# Minimum direct gap, effective electron mass and effective hole mass for single layers

Each of the 7 single layers below appears with its minimum direct gap, effective electron mass and effective hole mass, computed with PBEsol+D3(BJ) in GPAW. The crystal structures were relaxed with r2SCAN+D3(BJ) before these calculations.

```
crystal       minimum direct gap (eV)  electron mass (mₑ)  hole mass (mₑ)
GaInS2                          2.030               0.210             3.3
BiBr3                           3.045               0.504             2.7
PbI2                            2.849               0.272             1.3
BiTeI                           1.963               0.193             0.8
CdI2                            2.623               0.466             0.8
GaSb3Te2SeS3                    0.642               0.304             0.7
SnSe2                           1.119               0.315             0.4
```

There is a tendency for the minimum direct gap to be larger where the effective hole mass is larger. Compared with PbI2, GaInS2 has the larger effective hole mass (3.3 mₑ against 1.3 mₑ), but its minimum direct gap, 2.030 eV, is smaller than the 2.849 eV of PbI2. Taking only the 3 crystals that contain iodine, the mean minimum direct gap comes to 2.478 eV. The remaining crystals give 1.709 eV. At 3.045 eV, the minimum direct gap of BiBr3 is the largest in the table, while GaSb3Te2SeS3 has the smallest, 0.642 eV.